The table summarizes the density of states near the Fermi level and Fermi velocity computed for 9 crystals of two elements, using the PBE+D2 method as implemented in Quantum ESPRESSO. The crystal structures were not relaxed in these calculations but taken from a prior relaxation with PBE+D3(BJ). The values of the mean atomic mass are derived from the composition alone and are not results of the calculations.

| crystal | mean atomic mass (u) | DOS within 0.2 eV of the Fermi level (states/eV per atom) | mean Fermi velocity (×10⁵ m/s) |
|---|---|---|---|
| ZrTe2 (CdI2 type) | 115.5 | 0.334 | 5.4 |
| SiC (WC type) | 20.0 | 0.288 | 10.7 |
| ScCl (R-3m) | 40.2 | 1.739 | 0.9 |
| NbS2 (CdI2 type) | 52.3 | 0.535 | 4.9 |
| MoN (WC type) | 55.0 | 0.542 | 6.3 |
| MoN (I4/mmm) | 55.0 | 0.478 | 4.6 |
| YCl (R-3m) | 62.2 | 1.599 | 0.9 |
| TiTe2 (CdI2 type) | 101.0 | 0.465 | 4.7 |
| MoCl (R-3m) | 65.7 | 1.020 | 2.4 |

- The highest density of states near the Fermi level is found for ScCl (1.739 states/eV per atom), the lowest for SiC (0.288 states/eV per atom).
- Crystals with a higher Fermi velocity tend to show a lower density of states near the Fermi level.
- An exception is provided by MoN (WC type) and TiTe2: MoN (WC type) has the higher Fermi velocity (6.3 ×10⁵ m/s against 4.7 ×10⁵ m/s), yet its density of states near the Fermi level is higher (0.542 states/eV per atom against 0.465 states/eV per atom).
- The 3 crystals that contain chlorine show a mean density of states near the Fermi level of 1.453 states/eV per atom, compared with 0.440 states/eV per atom for the remaining ones.